### Table of band gap and lattice parameter a for crystals of space group I4/mmm that contain gallium

The band gap and lattice parameter a of 6 crystals of space group I4/mmm that contain gallium were calculated with PBE+D3(BJ), using VASP, and are given in the table. The mean atomic mass is fixed by the formula and is not a result of the runs.

```
crystal,mean atomic mass (u),band gap (eV),a (Å)
NaGa4,60,0.00,4.189
Ga5Te3S2,80,0.00,3.967
Sr3Ga2Cl2O5,46,1.74,3.919
Ca3Ga2Cl2O5,34,2.58,3.829
Ga2Cd3Cl2O5,52,0.00,3.803
Mg3Ga2Cl2O5,30,1.69,3.719
```

Band gap tends to be smaller where mean atomic mass is higher. Compare Sr3Ga2Cl2O5 and Mg3Ga2Cl2O5. Sr3Ga2Cl2O5 has a higher mean atomic mass (46 u vs 30 u), but its band gap is larger: 1.74 eV vs 1.69 eV. Band gap is not monotonic down the group (Mg3Ga2Cl2O5 1.69 eV, Ca3Ga2Cl2O5 2.58 eV, Sr3Ga2Cl2O5 1.74 eV).